For 8 crystals of space group R3m, the density and volume per atom were calculated with SevenNet-l3i5+D3(BJ) in SevenNet 0.13.0. The results are listed in the table below. No calculation is involved in the mean atomic mass, which follows from the composition given by the formula.

| crystal | mean atomic mass (u) | density (g/cm³) | volume per atom (Å³) |
|---|---|---|---|
| Sc2O3 | 27.58 | 3.727 | 12.288 |
| ZnSiN2 | 30.37 | 4.814 | 10.475 |
| BaMgTi2O6 | 35.34 | 4.675 | 12.551 |
| BaCaTi2O6 | 36.91 | 4.940 | 12.408 |
| BaSrTi2O6 | 41.67 | 5.500 | 12.581 |
| MgCdSeS | 61.94 | 4.028 | 25.535 |
| ZrTiPb2O6 | 64.95 | 7.899 | 13.653 |
| W3MoS8 | 75.33 | 7.230 | 17.301 |

- With some exceptions, the crystals with higher mean atomic masses are also those with larger volumes per atom.
- ZnSiN2 and Sc2O3 run against this tendency. Although the mean atomic mass of ZnSiN2 is higher, 30.37 u as against 27.58 u, its volume per atom (10.475 Å³) is smaller than that of Sc2O3 (12.288 Å³).
- Of the crystals listed, MgCdSeS has the largest volume per atom, 25.535 Å³, and ZnSiN2 has the smallest, 10.475 Å³.
- Of the crystals in the table, 5 contain oxygen. Their mean volume per atom is 12.696 Å³, against 17.770 Å³ for the remaining crystals.

These calculations say nothing about whether each crystal can be made. Some of the crystals exist only on paper.